**Calculated density and volume per atom for crystals of three elements**

The density and volume per atom given here for 10 crystals of three elements are results of LDA calculations carried out with SIESTA. Unlike the other values, the mean atomic mass is obtained from the formula alone.

| crystal | structure | density (g/cm³) | volume per atom (Å³) | mean atomic mass (u) |
|---|---|---|---|---|
| BiSb7Te12 | R3m | 6.9 | 31.16 | 129.6 |
| GeSnTe2 | P4/mmm | 6.5 | 28.37 | 111.6 |
| VPt3Se8 | P2/m | 8.8 | 19.97 | 105.7 |
| Ag3Au2Pd3 | P4mm | 14.0 | 15.41 | 129.6 |
| VWGe4 | Pmc2_1 | 9.7 | 15.02 | 87.6 |
| ScInN2 | R3m | 5.4 | 14.56 | 46.9 |
| Hf4AlN3 | P6_3/mmc | 12.4 | 13.07 | 97.9 |
| ZnGeN2 | Pna2_1 | 6.2 | 11.14 | 41.5 |
| Li8PbO6 | R-3 | 4.4 | 9.08 | 23.9 |
| MgCoO2 | R-3m | 5.4 | 8.91 | 28.8 |

Crystals with a higher mean atomic mass tend to have a higher density as well. BiSb7Te12 does not follow this tendency. Compared with Hf4AlN3, it has the higher mean atomic mass (129.6 u against 97.9 u), but the lower density (6.9 g/cm³ against 12.4 g/cm³). BiSb7Te12 is less dense than Hf4AlN3 even though its atoms are heavier. This is explained by the volume per atom, which is 31.16 Å³ for BiSb7Te12 and 13.07 Å³ for Hf4AlN3. The highest density in the table is found for Ag3Au2Pd3 (14.0 g/cm³), the lowest for Li8PbO6 (4.4 g/cm³).